## Values of shear modulus, longitudinal speed of sound and Poisson's ratio for crystals that contain tin

Below are 12 crystals that contain tin. Their shear modulus, longitudinal speed of sound and Poisson's ratio come from calculations with PET-MAD-S 1.6, run in UPET. Keep in mind that the mean atomic mass is fixed by the formula. It is not an outcome of the calculations.

| crystal | structure | shear modulus (GPa) | longitudinal speed of sound (km/s) | mean atomic mass (u) | Poisson's ratio |
|---|---|---|---|---|---|
| SnC | zinc blende | 85 | 6.06 | 65 | 0.24 |
| GeSn5C4 | Imm2 | 64 | 5.37 | 71 | 0.25 |
| Sc2AgSnN4 | P-6m2 | 45 | 6.16 | 47 | 0.37 |
| Si7Ge3Sn2 | Cm | 43 | 5.71 | 54 | 0.25 |
| Sn2SN | P4/mmm | 38 | 4.49 | 71 | 0.28 |
| SiGe4Sn2Pb | Pm | 29 | 4.01 | 95 | 0.27 |
| GeSn | wurtzite | 27 | 4.00 | 96 | 0.27 |
| CuAuSn2 | R3 | 24 | 3.40 | 124 | 0.37 |
| CuAu3Sn4 | P2/m | 22 | 3.21 | 141 | 0.37 |
| CdCu2SnSe2S2 | C2 | 21 | 4.14 | 73 | 0.35 |
| Sn2Sb2Te5 | P-1 | 18 | 2.85 | 124 | 0.20 |
| GeSnPb2 | P3m1 | 16 | 2.93 | 151 | 0.33 |

For the shear modulus, the two ends of the range are SnC and GeSnPb2. SnC sits at the top with 85 GPa, and GeSnPb2 sits at the bottom with 16 GPa. On the whole, a higher longitudinal speed of sound goes with a higher shear modulus in this table. A few crystals may not follow this. The tendency does not hold everywhere. Take CdCu2SnSe2S2 and GeSn. The longitudinal speed of sound of CdCu2SnSe2S2 is 4.14 km/s and that of GeSn is 4.00 km/s, so CdCu2SnSe2S2 has the higher longitudinal speed of sound. Even so, the shear modulus of CdCu2SnSe2S2 is lower than that of GeSn, 21 GPa compared with 27 GPa. Although SnC and Sc2AgSnN4 agree closely in longitudinal speed of sound (6.06 km/s against 6.16 km/s), they differ clearly in shear modulus. The values are 85 GPa and 45 GPa. Of the crystals in the table, 3 contain copper. These have a mean shear modulus of 22 GPa. The other crystals have a mean of 41 GPa.